The table below lists the change in volume per atom, density of states near the Fermi level and distance to the site's neighbours of 11 point defects in crystals that contain strontium, calculated with HSE06 in the unnamed code.

| crystal | crystal structure | defect | change in volume (%) | DOS within 0.4 eV of the Fermi level (states/eV per atom) | mean distance to neighbours (Å) |
|---|---|---|---|---|---|
| Sr2RuO4 | I4/mmm | 5% Cl | 4.8 | 0.16 | 2.2699 |
| SrPt2Si | P6_222 | La-doped, cell of 36 atoms | −0.1 | 0.32 | 3.5133 |
| SrCuO2 | P4/mmm | 8.33% Al | 0.2 | 0.13 | 1.8341 |
| Sr2Cu3O5 | Cmmm | In-doped, cell of 40 atoms | 1.7 | 0.11 | 2.0619 |
| Sr3NbAl2O9 | P-3m1 | 11.1% La | −0.1 | 0.26 | 2.6887 |
| Sr2AlGa3Au4 | C222 | In-doped, cell of 30 atoms | 1.5 | 0.35 | 2.7974 |
| SrPdAs | P6_3/mmc | Cd-doped, cell of 24 atoms | 1.4 | 0.25 | 2.5694 |
| SrGa2Au2 | Cmme | Ge-doped, cell of 30 atoms | −0.1 | 0.35 | 2.6304 |
| SrNi2Ge | P6_3/mmc | Cu-doped, cell of 32 atoms | 0.7 | 0.41 | 2.4710 |
| SrCu2O3 | Cmmm | 8.33% F | 1.4 | 0.25 | 2.1157 |
| Sr6TaO8 | Fm-3m | Na-doped, cell of 30 atoms | −2.2 | 0.14 | 2.6103 |

Of the crystals in the table, Cu-doped SrNi2Ge has the highest density of states near the Fermi level (0.41 states/eV per atom) and In-doped Sr2Cu3O5 the lowest (0.11 states/eV per atom). Crystals with a larger distance to the site's neighbours tend to have a higher density of states near the Fermi level as well, although the relation is not strict.

Sr3NbAl2O9 with 11.1% La departs from this tendency: its distance to the site's neighbours is larger than that of Cu-doped SrNi2Ge (2.6887 Å against 2.4710 Å), yet its density of states near the Fermi level is lower (0.26 states/eV per atom against 0.41 states/eV per atom). Another case of this kind concerns Na-doped Sr6TaO8 and SrCu2O3 with 8.33% F. Of the two, Na-doped Sr6TaO8 has the larger distance to the site's neighbours, 2.6103 Å as opposed to 2.1157 Å, whereas its density of states near the Fermi level is lower: 0.14 states/eV per atom against 0.25 states/eV per atom for SrCu2O3 with 8.33% F. Ge-doped SrGa2Au2 and Na-doped Sr6TaO8 have nearly the same distance to the site's neighbours (2.6304 Å and 2.6103 Å), yet their density of states near the Fermi level differs clearly (0.35 states/eV per atom against 0.14 states/eV per atom). Averaged over the 6 crystals that contain oxygen, the density of states near the Fermi level is 0.18 states/eV per atom. For the others, the mean is 0.34 states/eV per atom.